# Table: band gaps for crystals of space group P4_2/mnm

Runs with LDA in Quantum ESPRESSO give the band gaps of 8 crystals of space group P4_2/mnm shown below. All structures were relaxed with PBEsol before these calculations. The mean atomic mass is not a calculated result. It follows from the formula.

| crystal | band gap (eV) | mean atomic mass (u) |
|---|---|---|
| PtO2 | 0.0 | 75.7 |
| WO2 | 0.0 | 71.9 |
| ZrNi4As2 | 0.0 | 68.0 |
| PdF2 | 0.0 | 48.1 |
| MgAs2O6 | 0.6 | 30.0 |
| TiO2 | 1.8 | 26.6 |
| MgO | 3.4 | 20.2 |
| BeO | 7.2 | 12.5 |

A larger band gap mostly comes with a lower mean atomic mass.

Band gaps from LDA usually come out smaller than measured ones.